## Calculated values: formation energy and shear modulus of crystals of space group P-6m2

This table gives calculated formation energy and shear modulus for 6 crystals of space group P-6m2. The calculations used rev-vdW-DF2 and were run in Quantum ESPRESSO 7.5.

```
crystal,formation energy (eV/atom),shear modulus (GPa)
BN,-1.3657,95
WMoS4,-1.0082,42
WMo3Te6Se2,-0.2635,32
GaP,0.0442,23
GaBAsN,0.1647,41
BSb,0.8549,30
```

Crystals with a higher shear modulus generally have a lower formation energy. The tendency does not hold for GaBAsN and WMo3Te6Se2: GaBAsN has the higher shear modulus of the two, 41 GPa against 32 GPa, but its formation energy, 0.1647 eV/atom, is higher than that of WMo3Te6Se2, −0.2635 eV/atom.

A mean shear modulus of 55 GPa is found for the 3 crystals that contain boron, against 32 GPa for all others in the table. Among these crystals, BN shows the highest shear modulus (95 GPa), while GaP shows the lowest (23 GPa).